Below are 13 crystals that contain carbon with their density and mean nearest-neighbour distance. All values were calculated with SevenNet-l3i5 using SevenNet 0.13.0. These calculations don't settle whether all of the crystals can be made, and some have so far appeared only on paper.

| crystal | density (g/cm³) | mean nearest-neighbour distance (Å) |
|---|---|---|
| SiCO4 (P-3m1) | 2.04 | 1.466 |
| SrMgC2O6 (Pmc2_1) | 3.29 | 1.498 |
| ZrAl4C4 (P-3m1) | 3.81 | 2.050 |
| YB3C3 (R3m) | 3.85 | 1.678 |
| V2AlC (P6_3/mmc) | 4.85 | 2.200 |
| Ti3V3Si2C4 (P3m1) | 4.92 | 2.155 |
| Ga2BC2 (I4/mmm) | 5.34 | 1.682 |
| V4P2C (P-62m) | 5.55 | 2.135 |
| VGaGeC (R3m) | 5.66 | 2.074 |
| ZrNbC (R3m) | 6.86 | 2.235 |
| Cr2GaC (P6_3/mmc) | 6.92 | 2.139 |
| TaNbC2 (Pmma) | 10.90 | 2.245 |
| Ta3NbC4 (I4/mmm) | 12.57 | 2.238 |

- On the whole, a higher density goes along with a larger mean nearest-neighbour distance in this table.
- Compare VGaGeC with V2AlC. Although the density of VGaGeC is higher (5.66 g/cm³ against 4.85 g/cm³), its mean nearest-neighbour distance is smaller, at 2.074 Å against 2.200 Å.
- On average, the density is 10.11 g/cm³ for the 3 crystals that contain niobium and 4.62 g/cm³ for the rest.
- The highest density in the table belongs to Ta3NbC4, at 12.57 g/cm³, and the lowest density belongs to SiCO4, at 2.04 g/cm³.